Calculated ionisation energy, minimum direct gap and electron affinity of films that contain arsenic

Calculations with HSE06+D3(BJ) in VASP provided the ionisation energy, minimum direct gap and electron affinity of 15 films that contain arsenic, which are presented in the following table. The geometries were taken from an earlier relaxation with r2SCAN.

| crystal | crystal structure | film | ionisation energy (eV) | minimum direct gap (eV) | electron affinity (eV) |
|---|---|---|---|---|---|
| BaAgAs(11-20) | P6_3/mmc | 4.6 Å | 3.714 | 1.33 | 2.382 |
| GaIn2SbAs2(010) | Imm2 | 19.3 Å | 4.911 | 0.96 | 3.954 |
| Ga3Sb2As(010) | Imm2 | 19.0 Å | 4.918 | 0.99 | 3.940 |
| GaIn2Sb2As(010) | Imm2 | 6.6 Å | 4.968 | 0.86 | 4.391 |
| Ga4Sb3As(010) | Cm | 6.4 Å | 5.092 | 0.99 | 4.478 |
| In3Sb2As(100) | I-4m2 | 4.5 Å | 5.186 | 1.53 | 3.659 |
| AlIn2SbAs2(100) | Imm2 | 8.7 Å | 5.265 | 1.62 | 3.640 |
| InAs(10-10) | wurtzite | 7.4 Å | 5.277 | 1.46 | 3.818 |
| BeSnAs2(110) | I-42d | 15.8 Å | 5.277 | 1.34 | 4.317 |
| Al2InSb2As(010) | Cm | 8.7 Å | 5.300 | 1.75 | 3.737 |
| Ga2InSbAs2(11-20) | P3m1 | 4.3 Å | 5.525 | 2.21 | 3.452 |
| In3AsPN(010) | Cm | 8.1 Å | 5.613 | 1.59 | 4.045 |
| CdSnAs2(110) | I-42d | 4.3 Å | 5.664 | 1.77 | 3.970 |
| Ga3In2As4P(11-20) | R3m | 4.1 Å | 5.678 | 2.52 | 3.351 |
| CdGeAs2(110) | I-42d | 4.2 Å | 5.712 | 1.57 | 4.166 |

Among the crystals in the table, Ga3In2As4P(11-20) has the largest minimum direct gap, at 2.52 eV, and GaIn2Sb2As(010) has the smallest minimum direct gap, at 0.86 eV. The data suggest a general tendency: where the ionisation energy is higher, the minimum direct gap is usually larger too. One departure from the trend concerns CdGeAs2(110) and Ga2InSbAs2(11-20). With 5.712 eV against 5.525 eV, CdGeAs2(110) has the higher ionisation energy, but its minimum direct gap (1.57 eV) is smaller than that of Ga2InSbAs2(11-20) (2.21 eV). With ionisation energy values of 5.678 eV and 5.712 eV, Ga3In2As4P(11-20) and CdGeAs2(110) are almost indistinguishable in this respect, whereas their minimum direct gap values, 2.52 eV and 1.57 eV, are clearly distinct.